Calculations with PBEsol in VASP yield the entropy at 298 K, formation energy and linear thermal expansion coefficient at 300 K of the 9 crystals of three elements in the table.

```json
[
  {"crystal": "NbWC", "structure": "P4/nmm", "entropy at 298 K (J/(K·mol of atoms))": 23.1, "formation energy (eV/atom)": -0.4003, "linear thermal expansion at 300 K (×10⁻⁶/K)": 4.7},
  {"crystal": "In4As3P", "structure": "P-43m", "entropy at 298 K (J/(K·mol of atoms))": 37.4, "formation energy (eV/atom)": -0.1937, "linear thermal expansion at 300 K (×10⁻⁶/K)": 5.0},
  {"crystal": "Ga2AsP", "structure": "I-42d", "entropy at 298 K (J/(K·mol of atoms))": 29.8, "formation energy (eV/atom)": -0.3576, "linear thermal expansion at 300 K (×10⁻⁶/K)": 5.2},
  {"crystal": "CuPN2", "structure": "I-42d", "entropy at 298 K (J/(K·mol of atoms))": 15.8, "formation energy (eV/atom)": -0.3152, "linear thermal expansion at 300 K (×10⁻⁶/K)": 6.5},
  {"crystal": "RuOs3Si4", "structure": "Im-3m", "entropy at 298 K (J/(K·mol of atoms))": 25.2, "formation energy (eV/atom)": -0.4940, "linear thermal expansion at 300 K (×10⁻⁶/K)": 7.2},
  {"crystal": "Y4Se3S", "structure": "Pm-3m", "entropy at 298 K (J/(K·mol of atoms))": 35.9, "formation energy (eV/atom)": -1.9116, "linear thermal expansion at 300 K (×10⁻⁶/K)": 13.0},
  {"crystal": "Y3InAg2", "structure": "P-3m1", "entropy at 298 K (J/(K·mol of atoms))": 46.2, "formation energy (eV/atom)": -0.4186, "linear thermal expansion at 300 K (×10⁻⁶/K)": 13.9},
  {"crystal": "Ca3PbSe4", "structure": "Pm-3m", "entropy at 298 K (J/(K·mol of atoms))": 39.0, "formation energy (eV/atom)": -1.6615, "linear thermal expansion at 300 K (×10⁻⁶/K)": 14.8},
  {"crystal": "LiZnAs", "structure": "half-Heusler", "entropy at 298 K (J/(K·mol of atoms))": 29.8, "formation energy (eV/atom)": -0.5020, "linear thermal expansion at 300 K (×10⁻⁶/K)": 16.5}
]
```

A larger linear thermal expansion coefficient at 300 K mostly goes with a lower formation energy. An exception is CuPN2: its linear thermal expansion coefficient at 300 K is larger than that of NbWC (6.5 ×10⁻⁶/K against 4.7 ×10⁻⁶/K), yet its formation energy is higher (-0.3152 eV/atom against -0.4003 eV/atom). The formation energy of In4As3P, -0.1937 eV/atom, is the highest in the table, and that of Y4Se3S, -1.9116 eV/atom, is the lowest. Averaged over the 3 crystals that contain phosphorus, the formation energy is -0.2888 eV/atom, against -0.8980 eV/atom for the rest.